Below we give the shear modulus, bulk modulus and minimum optical phonon frequency for 9 crystals that contain cobalt, as calculated with SevenNet-l3i5 in SevenNet 0.13.0.

| crystal | structure | shear modulus (GPa) | bulk modulus (GPa) | min. optical phonon at Γ (cm⁻¹) |
|---|---|---|---|---|
| CoNiIrMo | Pmmm | 92.2 | 264 | 56.7 |
| CoW3Si6Ge2 | C2/m | 82.4 | 220 | 70.7 |
| Co3PtSi3Ge | R3 | 45.5 | 207 | 86.2 |
| MnCoPd3Pt3 | Pmm2 | 74.8 | 190 | 78.1 |
| Fe3Co5 | Amm2 | 75.8 | 185 | 91.1 |
| Al8Co3Ni5 | Pmmm | 52.7 | 164 | 92.4 |
| CoPdPt2Si4 | Pm | 37.1 | 160 | 32.0 |
| MgCo4Ge | P-6m2 | 54.4 | 148 | −96.0 |
| CoAgP4 | P2_1/c | 30.5 | 128 | 41.9 |

The table spans bulk modulus values between 128 GPa, for CoAgP4, and 264 GPa, for CoNiIrMo. The bulk modulus and the shear modulus follow a common trend: where the bulk modulus is higher, the shear modulus is usually higher too. Co3PtSi3Ge and Fe3Co5 illustrate a departure: the bulk modulus is 207 GPa for Co3PtSi3Ge and 185 GPa for Fe3Co5, but the shear modulus of Co3PtSi3Ge (45.5 GPa) is lower than that of Fe3Co5 (75.8 GPa). Negative values in the table stand for imaginary frequencies. Where one appears, the structure does not remain stable in this form.